Calculated elastic constant C13 and elastic constant C33 for crystals that contain nitrogen

This brief covers 8 crystals that contain nitrogen. For each, it gives elastic constant C13 and elastic constant C33. The values come from MACE-MPA-0 calculations run in MACE.

\begin{tabular}{lrrr}
\hline
crystal & structure & C13 (GPa) & C33 (GPa) \\
\hline
CsAuC2N2 & R-3 & 13.9 & 22.4 \\
Ba2ZrHfN4 & P4mm & 74.7 & 143.1 \\
Al4As2PN & R3m & 61.6 & 199.1 \\
Ta2V2CN3 & P3m1 & 144.0 & 393.3 \\
HgSiPN & P3m1 & 65.1 & 191.9 \\
Ti4W3MoC4N4 & P3m1 & 181.2 & 520.8 \\
TiTaNb2N4 & R-3m & 265.1 & 423.5 \\
ZrHfTi2N4 & P4/mmm & 140.9 & 489.4 \\
\hline
\end{tabular}

The elastic constant C13 spans from 13.9 GPa for CsAuC2N2 to 265.1 GPa for TiTaNb2N4. The trend is positive. A higher elastic constant C13 usually comes with a higher elastic constant C33. Ba2ZrHfN4 goes against this trend. Its elastic constant C13 is higher than that of Al4As2PN, 74.7 GPa against 61.6 GPa. Yet its elastic constant C33 is lower, 143.1 GPa against 199.1 GPa. A mean elastic constant C13 of 195.7 GPa holds for the 3 crystals that contain titanium. The remaining ones average 71.9 GPa.